## Table of degree of spin polarisation near the Fermi level, density of states near the Fermi level and maximum atomic spin moment for crystals that contain cobalt

Below are the degree of spin polarisation near the Fermi level, density of states near the Fermi level and maximum atomic spin moment of 16 crystals that contain cobalt. They were calculated with PBE. The program was GPAW. The geometries come from an earlier relaxation with PBEsol, a separate method.

| crystal | degree of spin polarisation (%) | DOS within 0.2 eV of the Fermi level (states/eV per atom) | max. spin moment of an atom (μB) |
|---|---|---|---|
| FeCoPt2 (Heusler) | 81.51 | 1.33 | 3.0 |
| Fe3CoPt3 (Cm) | 50.21 | 0.92 | 2.8 |
| Fe6CoPt (Amm2) | 40.27 | 0.63 | 2.7 |
| FeCoNi2 (Heusler) | 81.45 | 1.71 | 2.7 |
| FeCo2NiB2 (Cm) | 45.99 | 1.04 | 1.9 |
| CoNiPd (P-3m1) | 71.32 | 1.21 | 1.8 |
| Co2Ni4PdPt (Pmmm) | 76.61 | 1.41 | 1.8 |
| Co3Cu3Pt2 (P-4m2) | 65.73 | 1.09 | 1.8 |
| CoNiCu (I4mm) | 63.07 | 0.86 | 1.6 |
| CoCu6Pt (P-6m2) | 59.55 | 0.83 | 1.4 |
| GaCo2Re (Heusler) | 5.66 | 0.96 | 1.2 |
| Co4N (P-43m) | 32.66 | 1.08 | 1.0 |
| CoPdB (Ima2) | 44.75 | 0.94 | 0.8 |
| CoSi (CsCl type) | 57.72 | 0.84 | 0.6 |
| Co5Si3Ge2 (C2/m) | 0.34 | 0.56 | 0.5 |
| CoRuSiGe (Pmn2_1) | 13.43 | 0.55 | 0.5 |

The density of states near the Fermi level ranges from 0.55 states/eV per atom for CoRuSiGe to 1.71 states/eV per atom for FeCoNi2. The table shows a tendency. The density of states near the Fermi level mostly grows with the degree of spin polarisation near the Fermi level. Compare CoCu6Pt with Co4N. The degree of spin polarisation near the Fermi level is higher for CoCu6Pt (59.55 % against 32.66 %). The density of states near the Fermi level is lower for CoCu6Pt (0.83 states/eV per atom against 1.08 states/eV per atom). This runs against the tendency. The comparison of CoNiCu with FeCo2NiB2 also runs against the tendency. The degree of spin polarisation near the Fermi level is 63.07 % for CoNiCu and 45.99 % for FeCo2NiB2, so it is higher for CoNiCu. The density of states near the Fermi level is 0.86 states/eV per atom for CoNiCu and 1.04 states/eV per atom for FeCo2NiB2, so it is lower for CoNiCu. Consider the 3 crystals that contain silicon. Their density of states near the Fermi level has a mean of 0.65 states/eV per atom. The other crystals have a mean density of states near the Fermi level of 1.08 states/eV per atom.